**Calculated distance to the site's neighbours and change in volume per atom of point defects in crystals that contain tungsten**

The table lists the distance to the site's neighbours and change in volume per atom of 10 point defects in crystals that contain tungsten, calculated with PBE+D3(BJ) in the unnamed code.

```
crystal    crystal structure                      defect  mean distance to neighbours (Å)  change in volume (%)
WMoSeS3                 P3m1                      25% Bi                           2.6295                   5.1
WMoSe4                  C2/m  Bi-doped, cell of 24 atoms                           2.7584                   5.1
NbWSe4                 P-6m2  Sb-doped, cell of 24 atoms                           2.7118                   4.2
NbW2Se2S4                 Cm                      25% Al                           2.5045                   2.2
WSeS                   P-6m2  Bi-doped, cell of 48 atoms                           2.8694                   1.2
NbWTeSe3                P3m1   P-doped, cell of 24 atoms                           2.4204                  -0.6
TaWSe2S2                P3m1  As-doped, cell of 24 atoms                           2.5590                  -0.6
WMo3SeS7                P3m1   P-doped, cell of 48 atoms                           2.4190                  -0.6
Nb2WMoS8                Pmm2   P-doped, cell of 24 atoms                           2.4388                  -0.7
WMo2SnTe8                 Pm   P-doped, cell of 24 atoms                           2.4549                  -1.5
```

Bi-doped WSeS has the largest distance to the site's neighbours in the table (2.8694 Å), and P-doped WMo3SeS7 has the smallest distance to the site's neighbours (2.4190 Å). Across the table, distance to the site's neighbours and change in volume per atom largely rise together. Compare Bi-doped WSeS and WMoSeS3 with 25% Bi: distance to the site's neighbours 2.8694 Å and 2.6295 Å, change in volume per atom 1.2 % and 5.1 %. Despite the larger distance to the site's neighbours, Bi-doped WSeS has the smaller change in volume per atom.